### Crystals of space group I-4m2: band gaps

The table lists the band gaps of 11 crystals of space group I-4m2, calculated with PBEsol in GPAW 26.7.0. The crystal structures were relaxed beforehand with r2SCAN. The mean atomic mass is not a calculated result but follows from the formula.

```json
[
  {"crystal": "TiSiO4", "mean atomic mass (u)": 23, "band gap (eV)": 1.996},
  {"crystal": "TiGeO4", "mean atomic mass (u)": 31, "band gap (eV)": 2.327},
  {"crystal": "ZrTiO4", "mean atomic mass (u)": 34, "band gap (eV)": 2.100},
  {"crystal": "TiSnO4", "mean atomic mass (u)": 38, "band gap (eV)": 2.245},
  {"crystal": "HfTiO4", "mean atomic mass (u)": 48, "band gap (eV)": 2.119},
  {"crystal": "MgScS2I", "mean atomic mass (u)": 52, "band gap (eV)": 1.947},
  {"crystal": "AlIn2SbAs2", "mean atomic mass (u)": 88, "band gap (eV)": 0.000},
  {"crystal": "Ga2GeTe2Se2", "mean atomic mass (u)": 89, "band gap (eV)": 0.000},
  {"crystal": "In2SnSe4", "mean atomic mass (u)": 95, "band gap (eV)": 0.000},
  {"crystal": "GaIn2SbAs2", "mean atomic mass (u)": 95, "band gap (eV)": 0.000},
  {"crystal": "PbBiSbTe4", "mean atomic mass (u)": 150, "band gap (eV)": 0.000}
]
```

Broadly, mean atomic mass and band gap run opposite, so a higher mean atomic mass usually means a smaller band gap. Compare TiSnO4 and TiSiO4: the mean atomic mass is 38 u against 23 u, so higher for TiSnO4, but the band gap of TiSnO4, 2.245 eV, is larger than the 1.996 eV of TiSiO4.